# Computed mean nearest-neighbour distance and transverse speed of sound for crystals of space group Ima2

I ran PET-OMat-S calculations in UPET for 10 crystals of space group Ima2, and the table below gives the mean nearest-neighbour distance and transverse speed of sound that came out of them.

\begin{tabular}{lrr}
\hline
crystal & mean nearest-neighbour distance (Å) & transverse speed of sound (km/s) \\
\hline
Al2PN & 2.05 & 4.76 \\
CoNiB & 2.12 & 3.58 \\
MnFeB & 2.13 & 4.16 \\
FeCoB & 2.13 & 3.96 \\
InBAsP & 2.21 & 2.93 \\
NbCoMo & 2.53 & 2.85 \\
Li2AlGaGe2 & 2.60 & 3.51 \\
HfWSi & 2.61 & 2.51 \\
HfNbSi & 2.67 & 3.11 \\
CoSnPb & 2.78 & 1.86 \\
\hline
\end{tabular}

- Al2PN comes out with the highest transverse speed of sound in the table (4.76 km/s), and CoSnPb with the lowest transverse speed of sound (1.86 km/s).
- The transverse speed of sound and the mean nearest-neighbour distance broadly run against each other here, so that a higher transverse speed of sound usually comes with a smaller mean nearest-neighbour distance.
- Not every pair fits, though. Li2AlGaGe2 has a transverse speed of sound of 3.51 km/s and InBAsP one of 2.93 km/s, so Li2AlGaGe2 is the one with the higher transverse speed of sound, and still its mean nearest-neighbour distance of 2.60 Å is larger than the 2.21 Å of InBAsP.
- Although the transverse speed of sound of CoNiB (3.58 km/s) is close to that of Li2AlGaGe2 (3.51 km/s), the two crystals are quite far apart in mean nearest-neighbour distance, with 2.12 Å against 2.60 Å.